Below are 13 bismuth-doped crystals. Their distance to the site's neighbours, change in volume per atom and maximum atomic spin moment were computed at the PBEsol level with the unnamed plane-wave code.

| crystal | crystal structure | defect | mean distance to neighbours (Å) | change in volume (%) | max. spin moment of an atom (μB) |
|---|---|---|---|---|---|
| Mg2HfGeO6 | R3 | Bi-doped, cell of 40 atoms | 2.2308 | 1.174 | 0.170 |
| MnTe2 | Pa-3 | Bi-doped, cell of 24 atoms | 2.8395 | 12.209 | 3.284 |
| Si3GeO8 | Immm | Bi-doped, cell of 48 atoms | 2.0979 | 4.100 | 0.134 |
| MnCdTeSe | Cm | Bi-doped, cell of 32 atoms | 2.7757 | 1.417 | 3.961 |
| Al2CuAsSe2 | I-4m2 | Bi-doped, cell of 30 atoms | 2.6528 | 2.269 | 0.159 |
| MnPt3 | Cu3Au type | Bi-doped, cell of 32 atoms | 2.8400 | 2.442 | 3.827 |
| CaWO4 | I4_1/a | Bi-doped, cell of 48 atoms | 2.4440 | 0.634 | 0.137 |
| MgSe | wurtzite | Bi-doped, cell of 48 atoms | 2.9265 | 1.709 | 0.326 |
| HfO2 | P4_2/nmc | Bi-doped, cell of 48 atoms | 2.1864 | 1.562 | 0.144 |
| CdS | wurtzite | Bi-doped, cell of 36 atoms | 2.7969 | 2.233 | 0.186 |
| CaAl2O4 | P2_1/m | Bi-doped, cell of 28 atoms | 2.5894 | 3.338 | 0.181 |
| Cs4CdAsP | R3m | Bi-doped, cell of 28 atoms | 2.6393 | −0.312 | 0.108 |
| Cr4InCuSe8 | F-43m | Bi-doped, cell of 28 atoms | 2.6806 | 1.097 | 2.918 |

Look at the column for the distance to the site's neighbours. Its largest entry, 2.9265 Å, is that of Bi-doped MgSe. Its smallest entry, 2.0979 Å, is that of Bi-doped Si3GeO8. A tendency appears when we sort by the maximum atomic spin moment. As the maximum atomic spin moment becomes larger, the distance to the site's neighbours mostly becomes larger. An example against the trend is Bi-doped MnCdTeSe compared with Bi-doped MgSe. With 3.961 μB against 0.326 μB, Bi-doped MnCdTeSe has the larger maximum atomic spin moment. Its distance to the site's neighbours, however, is smaller: 2.7757 Å against 2.9265 Å. Likewise, Bi-doped Mg2HfGeO6 does not follow the tendency when set beside Bi-doped Cs4CdAsP. Its maximum atomic spin moment of 0.170 μB is larger than the 0.108 μB of Bi-doped Cs4CdAsP. Its distance to the site's neighbours of 2.2308 Å is nevertheless smaller than the 2.6393 Å of Bi-doped Cs4CdAsP. Split the table into two groups. The 5 crystals that contain oxygen have a mean distance to the site's neighbours of 2.3097 Å. The others have a mean of 2.7689 Å.